**Calculated change in volume per atom, distance to the site's neighbours and density of states near the Fermi level for point defects in crystals that contain indium**

For 10 point defects in crystals that contain indium, the table gives the change in volume per atom, distance to the site's neighbours and density of states near the Fermi level. These values come from calculations with PBE, carried out in VASP 6.6.1.

\begin{tabular}{lrrrrr}
\hline
crystal & crystal structure & defect & change in volume (\%) & mean distance to neighbours (Å) & DOS within 0.4 eV of the Fermi level (states/eV per atom) \\
\hline
InCoO3 & P6\_3/mmc & Mg-doped, cell of 30 atoms & 1.4 & 2.06 & 0.556 \\
AlIn3Sb3As & Pmmm & 8.33\% Cd & -0.1 & 3.06 & 0.519 \\
In2AsP & R-3m & Si-doped, cell of 28 atoms & 0.6 & 2.83 & 0.509 \\
In2FeS4 & spinel & 25\% Co & -8.0 & 2.38 & 0.506 \\
LaIn3 & Cu3Au type & 4.17\% Sb & 0.2 & 3.41 & 0.455 \\
In3Ag5 & P-3m1 & Pb-doped, cell of 32 atoms & 1.7 & 3.08 & 0.358 \\
InAg & WC type & Au-doped, cell of 36 atoms & 0.8 & 3.15 & 0.340 \\
AlInCu & Amm2 & 8.33\% Hg & -0.1 & 3.09 & 0.339 \\
LiInMo3O8 & P3m1 & Ga-doped, cell of 26 atoms & 0.6 & 2.02 & 0.094 \\
InN & rock salt & 6.25\% O & 1.2 & 2.41 & 0.055 \\
\hline
\end{tabular}

Knowing the change in volume per atom of a crystal in this table tells us little about its density of states near the Fermi level.